**Calculated band gap, electron affinity and ionisation energy of films with (11-20) faces**

This entry covers 8 films with (11-20) faces. Their band gap, electron affinity and ionisation energy were calculated with r2SCAN+D3(BJ), using the unnamed plane-wave code. PBE was used for the preceding structure relaxation.

| crystal | crystal structure | film | band gap (eV) | electron affinity (eV) | ionisation energy (eV) |
|---|---|---|---|---|---|
| In4CdAs4S(11-20) | R3m | 4.3 Å | 1.83 | 3.6 | 5.418 |
| ZnHg4S5(11-20) | R3m | 4.2 Å | 1.67 | 4.3 | 5.945 |
| Zn2Cd2Te3Se(11-20) | R3m | 11.1 Å | 1.67 | 3.9 | 5.581 |
| Ga4SbAsP2(11-20) | R3m | 10.2 Å | 0.92 | 4.1 | 5.063 |
| GaInAsN(11-20) | R3m | 7.4 Å | 0.26 | 4.5 | 4.771 |
| GdYSb2(11-20) | R-3m | 4.4 Å | 0.74 | 3.8 | 4.512 |
| AlGaIn2N4(11-20) | P3m1 | 5.1 Å | 0.88 | 4.5 | 5.360 |
| Zn3CdO4(11-20) | P3m1 | 6.7 Å | 1.44 | 4.7 | 6.120 |

A higher ionisation energy usually goes with a larger band gap here. This is a tendency, not a strict rule. Zn3CdO4(11-20) and In4CdAs4S(11-20) do not fit the tendency. The ionisation energy is 6.120 eV for Zn3CdO4(11-20) and 5.418 eV for In4CdAs4S(11-20). The band gap is 1.44 eV for Zn3CdO4(11-20) and 1.83 eV for In4CdAs4S(11-20), so the band gap of Zn3CdO4(11-20) is smaller.